Crystals with the rock-salt structure: lattice parameter a, formation energy and bulk modulus

We calculated the lattice parameter a, formation energy and bulk modulus of 8 crystals with the rock-salt structure. The method was r2SCAN, and the program was VASP.

\begin{tabular}{lrrr}
\hline
crystal & a (Å) & formation energy (eV/atom) & bulk modulus (GPa) \\
\hline
ZrSi & 5.403 & -0.75 & 116.1 \\
CdO & 4.724 & -1.26 & 149.6 \\
NbS & 5.041 & -0.61 & 168.3 \\
SiSn & 5.617 & 0.44 & 73.3 \\
NbC & 4.508 & -0.70 & 311.0 \\
AlSe & 5.433 & -0.45 & 69.7 \\
CuO & 4.192 & -0.61 & 204.1 \\
ZrN & 4.588 & -1.99 & 264.5 \\
\hline
\end{tabular}

The bulk modulus and the lattice parameter a tend to move in opposite ways. A higher bulk modulus usually comes with a smaller lattice parameter a. CdO and NbS are a counterexample. With 168.3 GPa against 149.6 GPa, NbS has the higher bulk modulus. But its lattice parameter a is larger: 5.041 Å, against 4.724 Å for CdO. Of all crystals here, SiSn has the largest lattice parameter a. Its value is 5.617 Å. The smallest lattice parameter a belongs to CuO, with 4.192 Å.